The maximum gap near the Fermi level and maximum atomic spin moment below were calculated for 7 point defects in crystals that contain iodine with LDA, using VASP 6.6.1.

```
crystal,crystal structure,defect,max. gap near the Fermi level (eV),max. spin moment of an atom (μB)
RbKIBr,R3m,"Se-doped, cell of 28 atoms",3.14,0.452
Mg4I3Br5,–,"11.1% S, sheet",3.54,0.372
Ba4ICl7,Pm,"Cl vacancy (site 6 of 7), cell of 23 atoms",3.52,0.027
CsICl2,R-3m,"Cl interstitial, cell of 33 atoms",0.72,0.318
NaIO4,I4_1/a,"Na vacancy, cell of 23 atoms",1.56,0.080
La2I3Cl3,Amm2,"La interstitial, cell of 25 atoms",1.58,0.212
CsKHI,P4mm,"S-doped, cell of 32 atoms",2.87,0.118
```

Se-doped RbKIBr tops the table in maximum atomic spin moment with 0.452 μB, while the Cl vacancy in Ba4ICl7 is at the bottom with 0.027 μB. There is no clear link between maximum atomic spin moment and maximum gap near the Fermi level here.